Crystals of two elements: minimum direct gaps

The minimum direct gaps of 13 crystals of two elements were calculated with WC in GPAW 26.7.0 and are tabulated below. Structural relaxation preceded the calculations and was done with PBE. The mean atomic mass follows directly from the composition and is not a result of the calculations.

```
crystal	structure	minimum direct gap (eV)	mean atomic mass (u)
WO3	P6/mmm	1.3	58
SnO2	P3_221	1.9	50
InSe	Pnnm	1.2	97
Al2O3	C2/m	4.7	20
CdSe	zinc blende	0.4	96
GaP	zinc blende	1.5	50
PbSe	rock salt	0.3	143
Ge3N4	P6_3/m	1.8	39
SnO2	P6_222	1.9	50
Na3Sb	P6_3/mmc	0.4	48
ZnSe2	Pa-3	0.9	74
FeAs2	Pnnm	0.4	69
In2Se3	Cc	0.5	93
```

A larger minimum direct gap tends to go with a lower mean atomic mass. The tendency does not hold for WO3 and Na3Sb: the minimum direct gap of WO3 is larger (1.3 eV against 0.4 eV), while its mean atomic mass is higher (58 u against 48 u). Averaged over the 4 crystals that contain oxygen, the minimum direct gap is 2.5 eV, compared with 0.8 eV for the rest. The minimum direct gap ranges from 0.3 eV for PbSe to 4.7 eV for Al2O3.